For 15 crystals that contain magnesium, the Debye temperature and Poisson's ratio listed here come from calculations with PET-OMat-S, carried out in UPET.

| crystal | structure | elastic Debye temperature (K) | Poisson's ratio |
|---|---|---|---|
| Mg5SeS4 | C2/m | 506 | 0.2220 |
| Mg3ZnSe4 | Pm-3m | 351 | 0.2264 |
| MgPbS2 | P4/mmm | 296 | 0.2544 |
| MgMn6Ge3Sn3 | P-6m2 | 348 | 0.2688 |
| MgZn4Se5 | R3m | 262 | 0.3014 |
| MgZn3O4 | Pm-3m | 536 | 0.3037 |
| Mg2TeSe | P-6m2 | 265 | 0.3049 |
| Mg5TeS4 | I-4m2 | 301 | 0.3404 |
| MgZnCd2S4 | P3m1 | 263 | 0.3413 |
| MgMnO2 | Cm | 459 | 0.3468 |
| Mg5Se3S2 | I-4m2 | 279 | 0.3478 |
| Mg3HgSe2S2 | Cm | 229 | 0.3482 |
| MgCd2CuS4 | P3m1 | 234 | 0.3730 |
| YMgAuPb | F-43m | 159 | 0.3834 |
| LaMg2Pd9 | R-3m | 233 | 0.3869 |

- There is a general trend linking the two properties. Crystals whose Poisson's ratio is higher mostly have a Debye temperature that is lower.
- The trend does not always hold. MgMnO2 has a higher Poisson's ratio than MgZn4Se5 (0.3468 against 0.3014), yet its Debye temperature is higher: 459 K compared with 262 K.
- Although MgZn3O4 and Mg2TeSe share almost the same Poisson's ratio, namely 0.3037 and 0.3049, they differ markedly in Debye temperature, with 536 K and 265 K.